The table below lists the mean nearest-neighbour distance and band gap of 18 single layers, all calculated with PBEsol in VASP 6.6.1.

| crystal | mean nearest-neighbour distance (Å) | band gap (eV) |
|---|---|---|
| ZrHfSn2Te8 | 2.8796 | 0.0 |
| MnBi2Se4 | 2.7674 | 0.6 |
| Sc4Te3Se2S | 2.7199 | 0.3 |
| Ge2Bi2Te | 2.6857 | 0.0 |
| W3MoTe6Se2 | 2.6721 | 0.0 |
| HfSn2Se3S3 | 2.5951 | 0.5 |
| W4TeSe7 | 2.5406 | 1.6 |
| Ta2Se3S | 2.5311 | 0.0 |
| ReWSe4 | 2.5075 | 0.0 |
| LiBr | 2.5004 | 5.4 |
| Pt2SnTeSe3S2 | 2.4776 | 1.0 |
| Pt3SnSe6S2 | 2.4626 | 1.0 |
| W3MoSe4S4 | 2.4393 | 1.7 |
| Ga6TeSe2S3 | 2.4148 | 1.9 |
| Sc4CCl4O | 2.3737 | 0.0 |
| NbCrS4 | 2.3320 | 0.0 |
| CrAlP2S6 | 2.1744 | 0.0 |
| FePS3 | 2.1131 | 0.0 |

ZrHfSn2Te8 gave the largest mean nearest-neighbour distance of all the crystals listed (2.8796 Å), and FePS3 gave the smallest mean nearest-neighbour distance (2.1131 Å). The mean nearest-neighbour distance did not follow the band gap in any clear way across these crystals.